Calculated volume per atom and density for crystals of space group P3m1 that contain selenium

For 10 crystals of space group P3m1 that contain selenium, the table reports the volume per atom and density, computed at the rev-vdW-DF2 level in VASP 6.6.1.

| crystal | volume per atom (Å³) | density (g/cm³) |
|---|---|---|
| PtSeO | 15.1 | 10.6 |
| Re4TeSe5S2 | 20.0 | 9.2 |
| ZrW3Te4Se4 | 23.9 | 8.5 |
| NbPtTe2Se2 | 24.6 | 7.9 |
| HfMoTe3Se | 26.3 | 7.8 |
| NbWSe3S | 20.6 | 7.3 |
| NbMoTe2Se2 | 23.5 | 7.1 |
| NbMo3Se3S5 | 19.1 | 5.6 |
| Sc2TeSe | 24.6 | 5.0 |
| TiSn3SeS7 | 22.6 | 4.3 |

These data do not suggest a clear dependence of the density on the volume per atom. Mean atomic mass divided by volume per atom gives the density. For masses in u and volumes in Å³, a factor of 1.6605 converts this to g/cm³.